Each row gives the calculated density of states near the Fermi level and defect formation energy for one of 10 point defects in crystals that contain nitrogen. The calculations used PBE, run in VASP.

```
crystal   crystal structure                                              defect  DOS within 0.4 eV of the Fermi level (states/eV per atom)  defect formation energy (eV)
HfTiN                Pmn2_1                 Hf-on-Ti antisite, cell of 24 atoms                                                       0.49                         0.150
Ti2NbCN2               P3m1          Ti vacancy (next to 6 N), cell of 23 atoms                                                       0.34                         3.417
NbCrN                P4/nmm                        Cr vacancy, cell of 23 atoms                                                       0.50                         2.747
TaNb2N3               P-6m2                 Nb-on-Ta antisite, cell of 24 atoms                                                       0.11                        -0.048
TiCrN2               P4/mmm                        Cr vacancy, cell of 31 atoms                                                       0.38                         0.601
Ti2AlN             P6_3/mmc                  N-on-Al antisite, cell of 32 atoms                                                       0.50                         2.068
In2CN                  R-3m                         C vacancy, cell of 27 atoms                                                       0.32                        -3.420
Zr2HfCN2               P3m1                        Hf vacancy, cell of 23 atoms                                                       0.19                         5.222
Nb2WCN2                P3m1                         C vacancy, cell of 23 atoms                                                       0.36                         3.113
Hf3CN2                P-3m1  Hf vacancy (next to 3 C and 3 N), cell of 23 atoms                                                       0.16                         4.342
```

The 4 crystals that contain titanium have a mean density of states near the Fermi level of 0.43 states/eV per atom, against 0.27 states/eV per atom for the others. Knowing the density of states near the Fermi level of a crystal in this table says little about its defect formation energy. The defects are neutral. Their energies refer to atoms exchanged with the pure elements.